## Crystals of space group P-6m2: volume per atom, maximum atomic spin moment, density and formation energy

This table lists 9 crystals of space group P-6m2 with their volume per atom, maximum atomic spin moment, density and formation energy. All values were calculated with PBE in VASP.

```
crystal     volume per atom (Å³)  max. spin moment of an atom (μB)  density (g/cm³)  formation energy (eV/atom)
ZnCuO2                     11.50                             0.088             5.81                     -0.8873
Ta2NbVC4                   11.11                             0.646            10.35                     -0.1729
Co3Cu                      11.13                             1.602             8.97                      0.0704
Co6AgIr                    12.21                             1.734            11.12                      0.1501
Al2Ga2Fe7                  12.97                             2.344             6.80                     -0.0776
AlInFe2Cu2                 14.03                             2.404             7.51                      0.0797
FeNi9                      10.97                             2.465             8.84                      0.0167
KYMn2O6                    11.95                             2.678             4.64                     -1.9610
Gd2Se2S                    31.06                             6.771             5.39                     -1.7128
```

At the top end of the density range stands Co6AgIr with 11.12 g/cm³. The bottom end is KYMn2O6 with 4.64 g/cm³. Across the table, a higher formation energy is mostly found in crystals whose density is higher. Not every pair follows this. Ta2NbVC4 has a higher density than AlInFe2Cu2, 10.35 g/cm³ against 7.51 g/cm³, yet its formation energy is lower: -0.1729 eV/atom against 0.0797 eV/atom.